The table lists the bulk modulus, c-axis lattice thermal conductivity at 300 K and density of 9 crystals of space group R3m. All values were calculated with PET-MAD-S 1.6 in UPET.

```
crystal      bulk modulus (GPa)  c-axis lattice thermal conductivity at 300 K (W/(m K))  density (g/cm³)
GeTe                         31                                                     2.8            5.970
CuGeAsTe                     59                                                    11.2            5.690
GaIn6Sb7                     44                                                    10.5            5.598
Si3Ge4Pb                     65                                                     3.9            5.085
Al2GaIn2Sb5                  47                                                     9.3            5.067
AlIn4As2P3                   64                                                    15.6            4.717
Zn5Cd2S7                     69                                                     5.9            4.354
Al7Sb2As4P                   63                                                    17.8            3.717
GaAlP2                       80                                                    43.0            3.230
```

The highest bulk modulus belongs to GaAlP2, at 80 GPa. The lowest bulk modulus belongs to GeTe, at 31 GPa. There is a negative tendency. Where the density is higher, the bulk modulus is mostly lower. An exception: Si3Ge4Pb has a higher density than Al7Sb2As4P (5.085 g/cm³ against 3.717 g/cm³). Its bulk modulus is higher all the same (65 GPa against 63 GPa). The mean bulk modulus is 69 GPa for the 3 crystals that contain phosphorus, and 52 GPa for the rest.